Calculated band gaps for crystals that contain tantalum

This table holds the band gaps of 8 crystals that contain tantalum, calculated with HSE06 in VASP. I did not relax the structures with the method used for these numbers. They were relaxed with PBEsol first. Unlike the other columns, the mean atomic mass follows directly from the formula.

```json
[
  {"crystal": "TaWO4", "structure": "P-42_1m", "mean atomic mass (u)": 71.5, "band gap (eV)": 0.00},
  {"crystal": "YTaO4", "structure": "Cmmm", "mean atomic mass (u)": 55.6, "band gap (eV)": 4.26},
  {"crystal": "ScTaPb2O6", "structure": "Amm2", "mean atomic mass (u)": 73.6, "band gap (eV)": 3.88},
  {"crystal": "TaNb4P5", "structure": "P-6m2", "mean atomic mass (u)": 70.7, "band gap (eV)": 0.00},
  {"crystal": "TaNbSe8", "structure": "P422", "mean atomic mass (u)": 90.6, "band gap (eV)": 0.00},
  {"crystal": "Ba2TaAlO6", "structure": "Fm-3m", "mean atomic mass (u)": 57.9, "band gap (eV)": 5.15},
  {"crystal": "SrTaNiAs2", "structure": "I-4m2", "mean atomic mass (u)": 95.4, "band gap (eV)": 0.00},
  {"crystal": "YTaO4", "structure": "I4_1/a", "mean atomic mass (u)": 55.6, "band gap (eV)": 5.94}
]
```

Sorting by mean atomic mass roughly reverses the order by band gap, since higher mean atomic masses tend to come with smaller band gaps. ScTaPb2O6 and TaNb4P5 go against this. ScTaPb2O6 has the higher mean atomic mass of the two, 73.6 u compared with 70.7 u, but its band gap, 3.88 eV, is larger than the 0.00 eV of TaNb4P5. I split the table: the 5 crystals that contain oxygen average 3.85 eV in band gap, the remaining ones 0.00 eV.